### Calculated shear modulus and volume per atom of crystals that contain nitrogen

We compute the shear modulus and volume per atom of 15 crystals that contain nitrogen with PBEsol, using VASP 6.6.1, and collect the results in the table below. The mean atomic mass column reflects the composition only and is not a result of the calculations.

| crystal | structure | shear modulus (GPa) | mean atomic mass (u) | volume per atom (Å³) |
|---|---|---|---|---|
| La4As3N | Pm-3m | 46 | 99.30 | 26.3 |
| Al4As3N | Pmm2 | 45 | 43.34 | 19.0 |
| Zr4P3N | Pm-3m | 85 | 58.98 | 16.5 |
| Hf4CN | Cmmm | 106 | 123.33 | 15.5 |
| TiCdN2 | I-42d | 46 | 47.07 | 13.7 |
| YScN2 | P4/mmm | 141 | 40.47 | 12.8 |
| YGaN2 | P4/mmm | 107 | 46.66 | 12.4 |
| Lu3GaN4 | Pm-3m | 138 | 81.33 | 12.4 |
| Zr2NbCN2 | I4mm | 171 | 52.56 | 11.6 |
| V6PN2 | P-31m | 80 | 40.52 | 11.6 |
| ZrNbNO3 | P2_1 | 104 | 41.02 | 11.2 |
| Ta2WN3 | P-62m | 143 | 97.96 | 11.1 |
| HfTi4N5 | Immm | 189 | 44.00 | 9.8 |
| WN2 | P-6m2 | 240 | 70.62 | 9.5 |
| AlBN2 | P-4m2 | 178 | 16.45 | 8.1 |

A higher shear modulus mostly goes with a smaller volume per atom in this set. YScN2 and ZrNbNO3 illustrate a departure: the shear modulus is 141 GPa for YScN2 and 104 GPa for ZrNbNO3, but the volume per atom of YScN2 (12.8 Å³) is larger than that of ZrNbNO3 (11.2 Å³).

Another exception involves V6PN2 and Hf4CN. Here Hf4CN shows the higher shear modulus, 106 GPa against 80 GPa, and nevertheless a larger volume per atom, 15.5 Å³ against 11.6 Å³ for V6PN2. The table spans shear modulus values between 45 GPa, for Al4As3N, and 240 GPa, for WN2.